Reading a table of films with (110) faces: electron affinity, ionisation energy and minimum direct gap

For this exercise we take 14 films with (110) faces and tabulate their electron affinity, ionisation energy and minimum direct gap. Every value was calculated with HSE06@PBE, using GPAW 26.7.0. All geometries were taken from earlier relaxations with LDA.

| crystal | crystal structure | film | electron affinity (eV) | ionisation energy (eV) | minimum direct gap (eV) |
|---|---|---|---|---|---|
| SiO2(110) | rutile | 5.9 Å | 3.251 | 9.46 | 6.2 |
| ZrO2(110) | I4_1/amd | 5.6 Å | 2.003 | 7.86 | 5.9 |
| CsCl(110) | CsCl type | 11.2 Å | 0.729 | 6.44 | 5.7 |
| CdF2(110) | fluorite | 11.2 Å | 3.805 | 8.98 | 5.3 |
| MgO(110) | zinc blende | 6.4 Å | 2.356 | 6.92 | 4.8 |
| In2Si2O7(110) | C2/m | 15.4 Å | 4.233 | 8.65 | 4.6 |
| NbBO4(110) | I4_1/amd | 4.4 Å | 4.449 | 8.99 | 4.6 |
| AgGaS2(110) | I-42d | 4.0 Å | 3.428 | 7.06 | 3.8 |
| AlN(110) | zinc blende | 4.6 Å | 3.137 | 6.04 | 3.5 |
| Na2S(110) | antifluorite | 20.3 Å | 1.999 | 5.37 | 3.5 |
| B5As2P3(110) | – | 8 Å, As at the surface | 4.386 | 5.59 | 2.2 |
| ZnSnP2(110) | I-42d | 7.9 Å | 4.276 | 5.56 | 1.8 |
| MgCd3O4(110) | – | 14 Å, Mg at the surface | 4.755 | 6.23 | 1.5 |
| GaSb(110) | zinc blende | 17.1 Å | 3.716 | 4.71 | 1.3 |

Crystals with a larger minimum direct gap tend, on the whole, to have a higher ionisation energy as well. This does not hold for every pair. Although the minimum direct gap of CsCl(110) (5.7 eV) is larger than that of In2Si2O7(110) (4.6 eV), the ionisation energy of CsCl(110) is lower: 6.44 eV against 8.65 eV.